**Table of density, Fermi velocity and maximum atomic spin moment for crystals that contain manganese**

This table holds calculated density, Fermi velocity and maximum atomic spin moment for 10 crystals that contain manganese. The method is WC, and the program is GPAW 26.7.0.

```
crystal     structure  density (g/cm³)  mean Fermi velocity (×10⁵ m/s)  max. spin moment of an atom (μB)
MnAg3      Cu3Au type            9.563                           5.201                               3.9
MnPt3      Cu3Au type           18.103                           3.827                               3.6
MnPtSn   half-Heusler           10.646                           5.130                               3.5
MnNi2Sb       Heusler            9.150                           4.612                               3.4
MnGaNi2       Heusler            8.531                           4.122                               3.2
MnRu        CsCl type            9.988                           5.009                               2.9
MnN         rock salt            6.825                           5.121                               2.5
TaMnN2          P-6m2           11.357                           1.988                               2.1
MnFe        CsCl type            8.511                           3.174                               1.7
Mn3Ge      Cu3Au type            8.387                           1.843                               1.6
```

The maximum atomic spin moment ranges from 1.6 μB for Mn3Ge up to 3.9 μB for MnAg3. Crystals with a higher Fermi velocity mostly have a larger maximum atomic spin moment too. MnPt3 and MnN are one counterexample. The Fermi velocity of MnN (5.121 ×10⁵ m/s) is higher than that of MnPt3 (3.827 ×10⁵ m/s), but the maximum atomic spin moment of MnN (2.5 μB) is smaller than that of MnPt3 (3.6 μB).